## Crystals that contain tellurium: calculated volume per atom and extinction coefficient at 193 nm

Calculations with HSE06 in VASP 6.6.1 supplied the volume per atom and extinction coefficient at 193 nm shown here for 9 crystals that contain tellurium.

```
crystal             volume per atom (Å³)  extinction coefficient at 193 nm
TeO2 (P4_12_12)                     15.1                             1.172
Al2TeS2 (I4_1md)                    25.7                             1.761
AlGaTeS2 (Imm2)                     26.0                             1.834
AlGaTeS2 (Pmm2)                     25.9                             1.887
Ga2TeSeS (Cc)                       27.8                             1.953
Al3GaTe2Se2S2 (P1)                  27.4                             2.041
AlGaTeSeS (Cc)                      27.6                             2.065
CdCu2SiTe4 (I-4)                    28.4                             2.143
PbTe (NiAs type)                    35.1                             2.193
```

Values of extinction coefficient at 193 nm range from 1.172 for TeO2 up to 2.193 for PbTe. Crystals with a higher extinction coefficient at 193 nm mostly have a larger volume per atom as well, though not without exceptions. AlGaTeS2 (Pmm2) and AlGaTeS2 (Imm2) run against this tendency: AlGaTeS2 (Pmm2) has the higher extinction coefficient at 193 nm of the two (1.887 against 1.834), yet its volume per atom is smaller (25.9 Å³ against 26.0 Å³).